Computed distance to the site's neighbours, change in volume per atom and maximum gap near the Fermi level for a set of point defects in crystals that contain oxygen

Below we give the distance to the site's neighbours, change in volume per atom and maximum gap near the Fermi level for 9 point defects in crystals that contain oxygen, as calculated with PBE in VASP.

```
crystal	crystal structure	defect	mean distance to neighbours (Å)	change in volume (%)	max. gap near the Fermi level (eV)
K2TaNbO6	Fm-3m	Ru-doped, cell of 40 atoms	1.99	-0.897	0.54
SrTiO3	Cm	25% V, +0.75% biaxial strain in the (11-20) plane	1.96	-0.678	1.08
CeO2	fluorite	12.5% N	2.40	1.057	1.14
LaYO3	P3m1	25% Ti, −1.2% biaxial strain in the (0001) plane	1.90	1.059	2.85
BiSbO4	C2/c	25% Pb	2.30	1.529	1.91
Ga2O3	C2/m	8.33% Ge	1.81	1.770	1.66
Ba2SrTi3O9	Cm	Zr-doped, cell of 30 atoms	2.05	2.093	2.29
Mg2B2O5	P-1	12.5% Ga	2.25	2.494	2.84
SiGeN2O	Cm	In-doped, cell of 30 atoms	2.07	5.676	2.88
```

The largest maximum gap near the Fermi level belongs to In-doped SiGeN2O (2.88 eV) and the smallest maximum gap near the Fermi level to Ru-doped K2TaNbO6 (0.54 eV). The change in volume per atom and the maximum gap near the Fermi level follow a common trend: where the change in volume per atom is larger, the maximum gap near the Fermi level is usually larger too. The trend does not hold for Ga2O3 with 8.33% Ge and LaYO3 with 25% Ti. Although the change in volume per atom of Ga2O3 with 8.33% Ge is larger (1.770 % against 1.059 %), its maximum gap near the Fermi level is smaller (1.66 eV against 2.85 eV). CeO2 with 12.5% N and LaYO3 with 25% Ti have nearly the same change in volume per atom (1.057 % and 1.059 %) but clearly different maximum gap near the Fermi level (1.14 eV and 2.85 eV).